# Effective electron mass and volume per atom for a set of crystals of space group P3m1

The table lists the effective electron mass and volume per atom of 15 crystals of space group P3m1, calculated with r2SCAN+rVV10 in the unnamed plane-wave code.

```
crystal      electron mass (mₑ)  volume per atom (Å³)
Pb3I5Br                   0.484                  41.3
Al8Te2Se3S3               0.651                  25.2
Sn4Se7S                   0.588                  25.9
Ga3AlN4                   0.218                  11.1
CdPbI4                    0.520                  38.8
W2MoS6                    0.655                  18.1
WMo3Te6Se2                0.783                  24.3
Ga5InN6                   0.160                  12.0
ZnPbTe2                   0.318                  35.8
In8Te2Se3S3               0.120                  29.7
Si3GeO8                   0.583                  17.7
GeSeS                     0.386                  21.4
GaB2SbAs2                 0.166                  18.0
MgZn2Sn3O6                0.586                  15.8
MgZnO2                    0.317                  11.7
```

Among these crystals, the effective electron mass is largest for WMo3Te6Se2 and smallest for In8Te2Se3S3, at 0.783 mₑ and 0.120 mₑ respectively. The volume per atom does not follow the effective electron mass in any clear way for these crystals.

On average, the effective electron mass is 0.181 mₑ for the 3 crystals that contain gallium and 0.499 mₑ for the rest. ZnPbTe2 and MgZnO2 have nearly the same effective electron mass (0.318 mₑ and 0.317 mₑ) but clearly different values of the volume per atom: 35.8 Å³ and 11.7 Å³.